Results for crystals of two elements: shear modulus and elastic constant C11

Here I collect 12 crystals of two elements together with their shear modulus and elastic constant C11. All values come from my own PBE+D3(BJ) calculations in VASP.

```
crystal	structure	shear modulus (GPa)	C11 (GPa)
VSe2	CdI2 type	34.73	132.7
CsCl	CsCl type	9.89	35.5
WS2	CdI2 type	41.21	205.6
MgF2	R-3m	33.05	169.2
BeTe	wurtzite	42.14	123.0
HgTe	P3_221	14.80	46.1
GaSe	P6_3mc	19.64	93.0
CdSe	P3_221	17.05	40.1
AlSb	wurtzite	28.37	96.5
WO2	P6_3/mmc	61.25	526.2
TiS2	Fd-3m	33.95	88.0
HfTe2	CdI2 type	25.67	78.8
```

On the whole, crystals with a higher shear modulus also have a higher elastic constant C11, though the rule is not strict. Compare BeTe and MgF2. The shear modulus is 42.14 GPa for BeTe and 33.05 GPa for MgF2, the elastic constant C11 123.0 GPa and 169.2 GPa. Here the crystal with the higher shear modulus has the lower elastic constant C11, contrary to the trend. The shear modulus ranges from 9.89 GPa for CsCl up to 61.25 GPa for WO2.